The table lists the elastic constant C33, Debye temperature, longitudinal speed of sound and elastic constant C13 of 10 crystals that contain oxygen, calculated with PET-OMat-S in UPET.

```
crystal	structure	C33 (GPa)	elastic Debye temperature (K)	longitudinal speed of sound (km/s)	C13 (GPa)
HfVO4	R-3m	330.34	572	7.04	203.33
TiInO3	R3c	128.36	427	5.62	87.72
Sr2TiNbO6	P4/mmm	313.91	586	7.42	92.11
Sr2VGaO6	P4/mmm	223.28	585	7.02	95.37
Li2ZrMoO6	R3	197.09	548	6.41	65.41
Ba2NbFeO6	P4/mmm	195.25	516	6.44	86.32
Mg3CdO4	P3m1	163.27	451	6.40	79.66
Li2NbSbO6	R-3	254.66	642	7.29	94.64
KScTi2O6	P4/mmm	372.52	606	8.15	102.47
MnZn2CdO4	P3m1	173.49	339	5.30	84.81
```

Where the longitudinal speed of sound is higher, the elastic constant C33 is usually higher too. Compared with MnZn2CdO4, TiInO3 has a higher longitudinal speed of sound (5.62 km/s against 5.30 km/s) but a lower elastic constant C33 (128.36 GPa against 173.49 GPa), contrary to the trend. Values of the elastic constant C33 lie between 128.36 GPa, for TiInO3, and 372.52 GPa, for KScTi2O6.